Using GPAW with r2SCAN, I obtained defect formation energy and maximum gap near the Fermi level for 7 bismuth vacancies. These are listed in the table.

```
crystal   crystal structure                               defect  defect formation energy (eV)  max. gap near the Fermi level (eV)
BiFeO3                  R3c         Bi vacancy, cell of 29 atoms                           5.2                               0.385
ZrCoBi         half-Heusler         Bi vacancy, cell of 23 atoms                           5.1                               0.433
KMgBi                P4/nmm         Bi vacancy, cell of 23 atoms                           3.4                               0.606
BiSI                   Pnma         Bi vacancy, cell of 23 atoms                           3.2                               0.687
PbBi2Se4                  –  Bi vacancy, sheet, cell of 27 atoms                           2.6                               1.200
Ga2BiSe4             P4/nnc         Bi vacancy, cell of 27 atoms                           2.6                               1.426
Na3BiSe4              I-43m         Bi vacancy, cell of 31 atoms                           0.9                               0.704
```

I find the largest maximum gap near the Fermi level for the Bi vacancy in Ga2BiSe4 (1.426 eV) and the smallest for the Bi vacancy in BiFeO3 (0.385 eV). On the whole, a larger maximum gap near the Fermi level goes with a lower defect formation energy in this table. This does not hold for the Bi vacancy in Ga2BiSe4 and the Bi vacancy in Na3BiSe4. Although the Bi vacancy in Ga2BiSe4 has the larger maximum gap near the Fermi level (1.426 eV against 0.704 eV), its defect formation energy of 2.6 eV is higher than that of the Bi vacancy in Na3BiSe4, 0.9 eV. I separated the 3 crystals that contain selenium from the rest. Their mean maximum gap near the Fermi level is 1.110 eV, that of the rest 0.528 eV. I treat the defects as neutral and give their energies for exchange of atoms with the pure elements.